Below are 10 films that contain lead with their electron affinity, ionisation energy and surface energy, all calculated with PBE using PySCF.

| crystal | crystal structure | film | electron affinity (eV) | ionisation energy (eV) | surface energy (J/m²) |
|---|---|---|---|---|---|
| PbS(001) | rock salt | 6.0 Å | 2.9 | 4.490 | 0.126 |
| Pb2SeS(11-20) | R-3m | 4.3 Å | 3.2 | 4.827 | 0.200 |
| SnPb2S3(010) | P2_1/m | 8.4 Å | 3.3 | 4.678 | 0.218 |
| SnPbTeS(11-20) | R3m | 4.4 Å | 3.5 | 4.764 | 0.152 |
| Pb2TeSe(11-20) | R-3m | 4.5 Å | 3.5 | 4.851 | 0.179 |
| Pb3Te2Se(11-20) | P-3m1 | 9.1 Å | 3.6 | 4.550 | 0.251 |
| SnPb4Se5(100) | I4/mmm | 8.8 Å | 3.7 | 4.602 | 0.258 |
| Pb5SeS4(100) | C2/m | 6.2 Å | 3.8 | 4.574 | 0.455 |
| PbSe(110) | rock salt | 11.0 Å | 4.4 | 4.443 | 0.437 |
| SiGe2Pb(11-20) | R3m | 4.2 Å | 4.4 | 4.877 | 0.540 |

Where the electron affinity is larger, the surface energy tends to be higher as well. SnPbTeS(11-20) and Pb2SeS(11-20) go against it. Although the electron affinity of SnPbTeS(11-20) (3.5 eV) is larger than that of Pb2SeS(11-20) (3.2 eV), its surface energy (0.152 J/m²) is lower than the 0.200 J/m² of Pb2SeS(11-20). At 0.540 J/m², the surface energy of SiGe2Pb(11-20) is the highest. At 0.126 J/m², that of PbS(001) is the lowest.